Calculated values of volume per atom and net spin moment per atom are reported here for 15 crystals that contain vanadium. All calculations used PBEsol as implemented in VASP.

```json
[
  {"crystal": "V2NiPtSi2", "structure": "R3m", "volume per atom (Å³)": 14.6, "net moment per atom (μB)": 0.332},
  {"crystal": "YVAs2", "structure": "P4/mmm", "volume per atom (Å³)": 20.3, "net moment per atom (μB)": 0.000},
  {"crystal": "LiVPO5", "structure": "Aem2", "volume per atom (Å³)": 10.9, "net moment per atom (μB)": 0.125},
  {"crystal": "TiVO4", "structure": "P-42_1m", "volume per atom (Å³)": 10.0, "net moment per atom (μB)": 0.167},
  {"crystal": "V2NiPdSi2", "structure": "R3m", "volume per atom (Å³)": 14.5, "net moment per atom (μB)": 0.177},
  {"crystal": "TaVN2", "structure": "P4/mmm", "volume per atom (Å³)": 9.7, "net moment per atom (μB)": 0.167},
  {"crystal": "TiVO4", "structure": "Pmn2_1", "volume per atom (Å³)": 10.0, "net moment per atom (μB)": 0.167},
  {"crystal": "Hf2VN3", "structure": "P2/m", "volume per atom (Å³)": 10.6, "net moment per atom (μB)": 0.219},
  {"crystal": "LaVO3", "structure": "Pnma", "volume per atom (Å³)": 11.7, "net moment per atom (μB)": 0.399},
  {"crystal": "TaVSe5", "structure": "P2/m", "volume per atom (Å³)": 26.9, "net moment per atom (μB)": 0.081},
  {"crystal": "HfNb2VO8", "structure": "Cmmm", "volume per atom (Å³)": 11.4, "net moment per atom (μB)": 0.225},
  {"crystal": "VAu4", "structure": "I4/m", "volume per atom (Å³)": 16.3, "net moment per atom (μB)": 0.364},
  {"crystal": "VSn3O8", "structure": "P2", "volume per atom (Å³)": 11.4, "net moment per atom (μB)": 0.083},
  {"crystal": "NbV2SnO8", "structure": "Immm", "volume per atom (Å³)": 10.9, "net moment per atom (μB)": 0.249},
  {"crystal": "NbVIn2O6", "structure": "R-3", "volume per atom (Å³)": 11.6, "net moment per atom (μB)": 0.155}
]
```

Volume per atom and net spin moment per atom show no consistent connection in these data. Of all entries, LaVO3 shows the largest net spin moment per atom (0.399 μB) and YVAs2 the smallest (0.000 μB).